## Table of minimum direct gap and ionisation energy for films with (110) faces

Here are 8 films with (110) faces with their minimum direct gap and ionisation energy. Every value comes from a PBEsol calculation run in GPAW. Before these calculations, the structures had been relaxed with LDA.

| crystal | crystal structure | film | minimum direct gap (eV) | ionisation energy (eV) |
|---|---|---|---|---|
| SrO(110) | rock salt | 9.0 Å | 1.71 | 3.07 |
| InSb(110) | – | 11 Å, Sb at the surface | 0.67 | 4.54 |
| InCuTe2(110) | I-42d | 6.5 Å | 0.70 | 4.64 |
| CdTe(110) | zinc blende | 4.5 Å | 2.00 | 5.32 |
| ZrSnS4(110) | Imma | 5.1 Å | 1.00 | 5.98 |
| SiS2(110) | I-42d | 13.3 Å | 2.38 | 6.37 |
| Ta2O5(110) | Cmmm | 11.0 Å | 2.84 | 6.51 |
| CaF2(110) | fluorite | 9.4 Å | 5.77 | 6.63 |

Of all the crystals here, CaF2(110) has the highest ionisation energy (6.63 eV) and SrO(110) the lowest (3.07 eV). Here ionisation energy and minimum direct gap go hand in hand. Where the ionisation energy is higher, the minimum direct gap is usually larger too. The trend does not hold for InCuTe2(110) and SrO(110). With 4.64 eV against 3.07 eV, InCuTe2(110) is the one whose ionisation energy is higher, but its minimum direct gap is smaller (0.70 eV against 1.71 eV). A similar ionisation energy does not guarantee a similar minimum direct gap. Ta2O5(110) and CaF2(110) are close in ionisation energy (6.51 eV and 6.63 eV) yet differ clearly in minimum direct gap (2.84 eV and 5.77 eV).